# Crystals that contain aluminium and their volume per atom and net spin moment per atom

Below are 12 crystals that contain aluminium. The columns give their volume per atom and net spin moment per atom. These values come from PBE+U calculations in VASP. The mean atomic mass is not a calculated result. It follows from the formula.

| crystal | structure | mean atomic mass (u) | volume per atom (Å³) | net moment per atom (μB) |
|---|---|---|---|---|
| Eu4HfAl15 | R-3m | 59.6 | 20.11 | 0.000 |
| GdAlFe4 | P6/mmm | 67.9 | 15.06 | 0.036 |
| Ba2Eu2Al5 | P6_3/mmc | 79.3 | 29.45 | 1.681 |
| Eu2Al3Hg6 | R-3c | 144.4 | 24.07 | 0.000 |
| EuAl12Tl16 | I-43m | 129.2 | 25.81 | 0.256 |
| Mg4AlFeO7 | P6_3/mmc | 22.5 | 11.31 | 0.385 |
| Cr2Al2Sb2O9 | Pbam | 36.4 | 12.92 | 0.000 |
| Eu2AlIr4Si4 | Cmcm | 110.2 | 18.81 | 0.000 |
| EuAlInO4 | C2 | 51.1 | 16.56 | 1.000 |
| Eu2Al3Ir | P6_3/mmc | 96.2 | 21.16 | 2.403 |
| EuCrAl3 | P6_3/mmc | 57.0 | 19.57 | 0.000 |
| CsAlCoF6 | Imma | 37.0 | 15.18 | 0.333 |

Of all crystals here, Ba2Eu2Al5 has the largest volume per atom. Its value is 29.45 Å³. The smallest volume per atom is that of Mg4AlFeO7, at 11.31 Å³. Crystals with a larger volume per atom mostly have a higher mean atomic mass as well. This is a tendency, not a strict rule. Eu4HfAl15 and Eu2AlIr4Si4 go against this tendency. Eu4HfAl15 has the larger volume per atom, 20.11 Å³ against 18.81 Å³. Yet its mean atomic mass is lower, 59.6 u against 110.2 u. The mean volume per atom is 21.94 Å³ for the 8 crystals that contain europium. It is 13.62 Å³ for the others.